**Crystals of space group R3m compared by volume per atom and density of states near the Fermi level**

I run PBEsol calculations in VASP for 12 crystals of space group R3m, and the table shows the resulting volume per atom and density of states near the Fermi level.

```
crystal      volume per atom (Å³)  DOS within 0.2 eV of the Fermi level (states/eV per atom)
AlInBi2                    34.886                                                      0.055
AlBSb2                     23.448                                                      0.072
ZnSnTeC                    21.199                                                      0.124
Zn2CuAuGe2                 16.985                                                      0.307
Al2Ga3Sb2N3                16.503                                                      0.203
HfSnNO                     15.649                                                      0.123
Co3Sn2SeO                  14.591                                                      0.455
InCuO2                     13.501                                                      0.384
CoNi2Ru                    11.247                                                      1.345
HfTa2WC4                   11.033                                                      0.299
ZrTi2Ta2N5                 10.287                                                      0.410
ZrTi2MoN4                  10.048                                                      0.470
```

AlInBi2 has the largest volume per atom in the table, 34.886 Å³, and ZrTi2MoN4 the smallest, 10.048 Å³. Crystals with a higher density of states near the Fermi level mostly have a smaller volume per atom, though not without exception.

Compare Co3Sn2SeO with HfTa2WC4. The density of states near the Fermi level is 0.455 states/eV per atom for Co3Sn2SeO and 0.299 states/eV per atom for HfTa2WC4. The volume per atom is 14.591 Å³ and 11.033 Å³. So Co3Sn2SeO has the higher density of states near the Fermi level and yet the larger volume per atom. Another exception comes from Zn2CuAuGe2 and HfSnNO. The density of states near the Fermi level of Zn2CuAuGe2 is higher, at 0.307 states/eV per atom compared with 0.123 states/eV per atom for HfSnNO, but Zn2CuAuGe2 still shows a volume per atom of 16.985 Å³, which is larger than the 15.649 Å³ of HfSnNO. The crystals that contain aluminium (3 of them) have a mean volume per atom of 24.946 Å³, the others one of 13.838 Å³.